A table of density of states near the Fermi level and product of resistivity and mean free path for crystals that contain silicon

Listed below are 10 crystals that contain silicon with their density of states near the Fermi level and product of resistivity and mean free path, each worked out in VASP 6.6.1 with PBEsol.

```
crystal    structure  DOS within 0.2 eV of the Fermi level (states/eV per atom)  resistivity × mean free path (×10⁻¹⁶ Ω m²)
TaWSi           Ima2                                                      0.724                                       11.00
WMoSi2Ge2     P4/mmm                                                      0.145                                       46.29
TiSi2       fluorite                                                      1.080                                        7.67
NbSi2           Fddd                                                      0.331                                       17.41
TiSiGe          F222                                                      0.365                                       13.08
YIr2Si2       I4/mmm                                                      0.342                                       16.07
SiSn           I-4m2                                                      0.399                                        7.70
SrAl2Si2       P-3m1                                                      0.151                                       57.51
CdCuSi      P6_3/mmc                                                      0.387                                        7.74
ScSi2           Cmcm                                                      0.358                                       12.62
```

The density of states near the Fermi level and the product of resistivity and mean free path mostly pull in opposite directions here: a higher density of states near the Fermi level usually comes with a smaller product of resistivity and mean free path. Not every crystal fits, though. TaWSi has a higher density of states near the Fermi level than SiSn (0.724 states/eV per atom against 0.399 states/eV per atom), yet a larger product of resistivity and mean free path (11.00 ×10⁻¹⁶ Ω m² against 7.70 ×10⁻¹⁶ Ω m²). Of all the crystals in the table, SrAl2Si2 has the largest product of resistivity and mean free path at 57.51 ×10⁻¹⁶ Ω m², while TiSi2 has the smallest product of resistivity and mean free path at 7.67 ×10⁻¹⁶ Ω m².